Density of states near the Fermi level, phonon-limited resistivity at 300 K, Drude plasma energy and electron–phonon coupling constant for a set of crystals of space group Cmcm

This table gives the density of states near the Fermi level, phonon-limited resistivity at 300 K, Drude plasma energy and electron–phonon coupling constant for 13 crystals of space group Cmcm. The values come from calculations with PBEsol, done in the unnamed code.

```
crystal	DOS within 0.2 eV of the Fermi level (states/eV per atom)	resistivity from phonons at 300 K (μΩ cm)	Drude plasma energy (eV)	electron–phonon coupling λ
VB	0.29	9.12	4.173	0.186
TiSi2	0.26	15.81	3.396	0.188
ZrSi2	0.23	15.71	3.579	0.198
NbB	0.24	8.95	4.918	0.231
TiNi	0.67	33.59	2.777	0.233
TaB	0.21	8.56	5.153	0.238
ScGe	0.50	20.04	3.912	0.243
YSi	0.53	23.20	3.723	0.247
KSn	0.46	50.41	2.510	0.274
CaGe	0.44	33.46	3.240	0.290
ScSi2	0.36	14.53	5.381	0.377
Rh2W	0.82	22.14	4.701	0.439
TaSi2	0.42	37.56	4.675	0.711
```

Of all crystals in the table, ScSi2 has the highest Drude plasma energy, at 5.381 eV. The lowest Drude plasma energy belongs to KSn, at 2.510 eV. As a tendency, the Drude plasma energy is lower in crystals whose phonon-limited resistivity at 300 K is higher. This does not hold for every pair. Compare TaSi2 with TiSi2. The phonon-limited resistivity at 300 K is higher for TaSi2 (37.56 μΩ cm) than for TiSi2 (15.81 μΩ cm). Still, the Drude plasma energy of TaSi2 is higher, at 4.675 eV against 3.396 eV. Consider VB 4.173 eV, NbB 4.918 eV, TaB 5.153 eV. Only one element changes, going down its group. The Drude plasma energy grows each time. The 3 crystals that contain boron have a mean Drude plasma energy of 4.748 eV. For the others, the mean is 3.789 eV.